# Band gap and ionisation energy, films that contain oxygen

Calculated band gap and ionisation energy for 14 films that contain oxygen. Method HSE06, program unnamed.

| crystal | crystal structure | film | band gap (eV) | ionisation energy (eV) |
|---|---|---|---|---|
| HfO2(110) | P2_1/c | 7.2 Å | 5.390 | 7.01 |
| ScZrTaO6(100) | P4_2nm | 9.6 Å | 5.215 | 8.78 |
| ScHfTaO6(100) | P4_2nm | 7.2 Å | 5.057 | 8.72 |
| Ca2Ge3O8(110) | C2/m | 10.3 Å | 4.830 | 7.69 |
| BiVO4(100) | I4_1/amd | 3.7 Å | 4.706 | 8.23 |
| TiZnO3(10-11) | R-3 | 16.7 Å | 4.647 | 7.74 |
| TiO2(110) | Pbcn | 7.0 Å | 4.564 | 8.57 |
| NbGaO4(010) | P2/c | 11.1 Å | 4.364 | 8.44 |
| Sr2TiO4(100) | I4/mmm | 3.9 Å | 4.003 | 5.02 |
| SrW2O6(010) | C2/m | 4.4 Å | 3.759 | 7.10 |
| Ba2CuP2O8(001) | C2/m | 6.6 Å | 3.654 | 6.66 |
| ZnAlNO(100) | Pca2_1 | 13.7 Å | 3.008 | 6.17 |
| LaBiTeO2(100) | I4mm | 8.1 Å | 2.074 | 4.19 |
| MoO2(110) | fluorite | 8.7 Å | 1.982 | 4.88 |

- In most rows a higher ionisation energy goes with a larger band gap.
- Counterexample: ionisation energy of TiO2(110) is higher than that of HfO2(110) (8.57 eV, 7.01 eV), yet the band gap of TiO2(110) is smaller (4.564 eV, 5.390 eV).
- NbGaO4(010) against Ca2Ge3O8(110) is a further case. The ionisation energy of NbGaO4(010) is higher (8.44 eV against 7.69 eV), while its band gap, at 4.364 eV, is smaller than the 4.830 eV found for Ca2Ge3O8(110).
- Similar ionisation energy, different band gap: HfO2(110) (7.01 eV, 5.390 eV) and SrW2O6(010) (7.10 eV, 3.759 eV).